**Crystals that contain silicon: band gaps**

For this exercise I calculated the band gaps of 10 crystals that contain silicon with r2SCANh, running VASP, and collected the results in the table below. The crystal structures come from an earlier relaxation with PBE. The mean atomic mass in the table is not a result of the calculations. It follows from the formula alone.

```
crystal	structure	band gap (eV)	mean atomic mass (u)
W2MoSi6	C222	0.42	70.2
Si2Ge2Sn	R3m	0.45	64.0
SiTeS	I2_12_12_1	1.99	62.6
Si6SnPb	P-42m	0.32	61.8
Hf3Si3N8	P-6	3.39	52.3
ZrHf2SiO8	Amm2	4.96	50.4
Si7Sn	I-42m	1.14	39.4
Sc2TiSiO7	Cm	5.42	25.3
SiO2	P6_322	6.89	20.0
SiO2	P4_12_12	7.04	20.0
```

A higher mean atomic mass tends to come with a smaller band gap here, although the pattern is not strict. Not every pair fits. The band gap of Si2Ge2Sn is larger than that of Si6SnPb (0.45 eV against 0.32 eV), although the mean atomic mass of Si2Ge2Sn is higher (64.0 u against 61.8 u). If I take only the 4 crystals that contain oxygen, the mean band gap is 6.08 eV. Without them it is 1.28 eV.